The table lists the distance to the site's neighbours, gap between filled and empty levels, substitution energy and change in volume per atom of 14 point defects in crystals that contain oxygen, all calculated with r2SCAN in the unnamed code.

| crystal | crystal structure | defect | mean distance to neighbours (Å) | gap between filled and empty levels (eV) | substitution energy (eV) | change in volume (%) |
|---|---|---|---|---|---|---|
| Ag2O3 | Fdd2 | Pd-doped, cell of 30 atoms | 1.9919 | 0.32 | -0.584 | -1.2 |
| Ga3InCu4O8 | P2/m | Al-doped, cell of 32 atoms | 1.9555 | 1.14 | -2.831 | -1.0 |
| Si3GeO8 | Cmmm | Al-doped, cell of 48 atoms | 1.8667 | 0.00 | -2.383 | -0.3 |
| Ba2ZrTiO6 | Fm-3m | Hf-doped, cell of 40 atoms | 2.0959 | 2.83 | -0.231 | -0.2 |
| Ca2Nb2O7 | Fd-3m | Sn-doped, cell of 44 atoms | 2.0418 | 0.00 | 5.164 | 0.1 |
| Ba2In2O5 | Ima2 | Cd-doped, cell of 36 atoms | 2.2841 | 0.00 | 2.678 | 0.4 |
| GeO2 | P4_12_12 | Fe-doped, cell of 24 atoms | 1.7712 | 1.18 | 2.308 | 0.6 |
| Al3GaO6 | Cm | N-doped, cell of 40 atoms | 2.0047 | 1.34 | 5.713 | 0.7 |
| In2Si2O7 | Fd-3m | Ge-doped, cell of 44 atoms | 1.8821 | 2.56 | 3.087 | 1.2 |
| Zr2HfTiO8 | C222 | Y-doped, cell of 36 atoms | 2.2366 | 0.68 | 2.763 | 1.7 |
| MgO | rock salt | Ge-doped, cell of 54 atoms | 2.2341 | 3.31 | 6.048 | 1.9 |
| ZrO2 | P2_1/c | Ge-doped, cell of 24 atoms | 2.3497 | 1.05 | 9.917 | 3.4 |
| La2O3 | P-3m1 | Cl-doped, cell of 30 atoms | 2.7512 | 0.00 | 4.757 | 3.7 |
| ZnAlGaO4 | Imma | In-doped, cell of 28 atoms | 2.0856 | 0.00 | 2.443 | 3.9 |

No crystal in the table exceeds the change in volume per atom of In-doped ZnAlGaO4, and none falls below that of Pd-doped Ag2O3. The change in volume per atom and the substitution energy tend to move together. Where the change in volume per atom is larger, the substitution energy is mostly higher too.

Compare In-doped ZnAlGaO4 and N-doped Al3GaO6: the change in volume per atom is 3.9 % for In-doped ZnAlGaO4 and 0.7 % for N-doped Al3GaO6, while the substitution energy is 2.443 eV and 5.713 eV. Against the tendency, the substitution energy of In-doped ZnAlGaO4 is lower. Likewise, Y-doped Zr2HfTiO8 has a larger change in volume per atom than Sn-doped Ca2Nb2O7 (1.7 % against 0.1 %), and still its substitution energy is lower: 2.763 eV for Y-doped Zr2HfTiO8, 5.164 eV for Sn-doped Ca2Nb2O7.